## Crystals of space group Cm: minimum direct gap and effective hole mass

We start from a table of 17 crystals of space group Cm. For each one it gives the minimum direct gap and effective hole mass, as calculated with LDA in SIESTA 5.4.2. Before these calculations, the structures were relaxed with a different method, r2SCAN.

<table>
<tr><th>crystal</th><th>minimum direct gap (eV)</th><th>hole mass (mₑ)</th></tr>
<tr><td>Sc2Al3BN6</td><td>3.0</td><td>3.625</td></tr>
<tr><td>Y2GaIn3N6</td><td>1.2</td><td>1.482</td></tr>
<tr><td>Y2Al3BN6</td><td>2.3</td><td>1.087</td></tr>
<tr><td>ZrHfN2O</td><td>2.0</td><td>0.842</td></tr>
<tr><td>MgZn2O3</td><td>1.6</td><td>0.763</td></tr>
<tr><td>Mg2GeSnO4</td><td>2.2</td><td>0.668</td></tr>
<tr><td>Mg2SeS</td><td>2.8</td><td>0.665</td></tr>
<tr><td>GaAlN2</td><td>3.1</td><td>0.585</td></tr>
<tr><td>Al2B3P2N3</td><td>1.5</td><td>0.449</td></tr>
<tr><td>B6P5N</td><td>1.8</td><td>0.320</td></tr>
<tr><td>Ge8Te5Se3</td><td>0.5</td><td>0.300</td></tr>
<tr><td>Cd2SeS</td><td>0.7</td><td>0.256</td></tr>
<tr><td>Si7Ge</td><td>0.8</td><td>0.198</td></tr>
<tr><td>MgCd4Te4S</td><td>0.8</td><td>0.195</td></tr>
<tr><td>NaGaHg2Se3S</td><td>0.4</td><td>0.193</td></tr>
<tr><td>MgZnCd4Te6</td><td>0.8</td><td>0.171</td></tr>
<tr><td>Al4Ga2Sb5As</td><td>0.4</td><td>0.120</td></tr>
</table>

If we separate the 7 crystals that contain nitrogen from the rest, the mean minimum direct gap is 2.1 eV for the first group and 1.1 eV for the second. As a rule, the effective hole mass and the minimum direct gap rise together here, although the rule need not hold for every pair. Check Y2GaIn3N6 and GaAlN2 for yourself. Y2GaIn3N6 has the larger effective hole mass (1.482 mₑ, against 0.585 mₑ for GaAlN2), yet its minimum direct gap (1.2 eV) is smaller than that of GaAlN2 (3.1 eV).